# Calculated lattice parameter a and Fermi velocity in crystals of space group R3m that contain nitrogen

Here 9 crystals of space group R3m that contain nitrogen are listed with lattice parameter a and Fermi velocity. These values were calculated in GPAW with PBEsol.

```
crystal   a (Å)  mean Fermi velocity (×10⁵ m/s)
HfTiCN   3.1302                             6.7
Hf2CN    3.4983                             5.3
HfTaCN   3.1682                             7.8
TaVCN    3.0417                             4.7
TiTaCN   3.0682                             6.8
TiCrCN   2.9638                             2.4
VWCN     3.0128                             4.6
ZrTaCN   3.1792                             7.7
NbMoCN   3.1062                             5.2
```

A higher Fermi velocity mostly goes with a larger lattice parameter a. This is a tendency, not a strict rule. Compare HfTaCN with Hf2CN. The Fermi velocity of HfTaCN is higher: 7.8 ×10⁵ m/s against 5.3 ×10⁵ m/s. The lattice parameter a of HfTaCN is smaller: 3.1682 Å against 3.4983 Å.